**Band gap, formation energy and volume per atom across crystals of space group Cm**

Here are 10 crystals of space group Cm, each with its band gap, formation energy and volume per atom. The numbers come from calculations with r2SCAN, run in VASP 6.6.1. Calculations like these cannot tell whether every one of these crystals can actually be made. Some of them exist only on paper.

| crystal | band gap (eV) | formation energy (eV/atom) | volume per atom (Å³) |
|---|---|---|---|
| InPtRuSb | 0.0 | −0.2562 | 19.305 |
| ZrHf5CN5 | 0.0 | −1.8917 | 11.745 |
| Hf3W3C5 | 0.0 | −0.5796 | 12.185 |
| Ge2SnPb | 0.0 | 0.1554 | 30.212 |
| Si11Sn | 0.3 | 0.1533 | 22.951 |
| Al2InSbP2 | 1.4 | −0.4541 | 24.810 |
| Sc3AlGa3N7 | 1.6 | −1.1760 | 10.238 |
| MgNbVO6 | 2.8 | −2.8237 | 11.657 |
| MgZnSiO4 | 3.0 | −2.5032 | 11.120 |
| Mg2ZrHfTi2O10 | 3.5 | −3.4496 | 12.346 |

The volume per atom is largest for Ge2SnPb (30.212 Å³) and smallest for Sc3AlGa3N7 (10.238 Å³). The formation energy and the volume per atom mostly move together. A higher formation energy usually comes with a larger volume per atom.

Sc3AlGa3N7 and Mg2ZrHfTi2O10 go against this tendency. Sc3AlGa3N7 has the higher formation energy, −1.1760 eV/atom against −3.4496 eV/atom. Yet its volume per atom is smaller, 10.238 Å³ against 12.346 Å³. Crystals that contain magnesium number 3 here. They have a mean volume per atom of 11.708 Å³, while the others have one of 18.778 Å³.